Calculated volume per atom and net spin moment per atom for crystals of space group P4/mmm

Calculated with MS2 in GPAW 26.7.0, the volume per atom and net spin moment per atom of 8 crystals of space group P4/mmm are collected in the table below.

```
crystal    volume per atom (Å³)  net moment per atom (μB)
Mn2TeSe                  21.888                      2.42
BaFe2PbO6                11.790                      0.73
CeGa6Pd                  18.248                      0.09
Fe2Co5Ni                 11.028                      1.84
CoPt                     13.334                      1.11
FeNi                     11.005                      1.70
Fe2NiPt                  12.358                      1.68
FePt                     13.595                      1.70
```

Of all entries, Mn2TeSe has the largest net spin moment per atom, at 2.42 μB, and CeGa6Pd the smallest, at 0.09 μB. In these data, net spin moment per atom and volume per atom do not appear to be related in any clear way.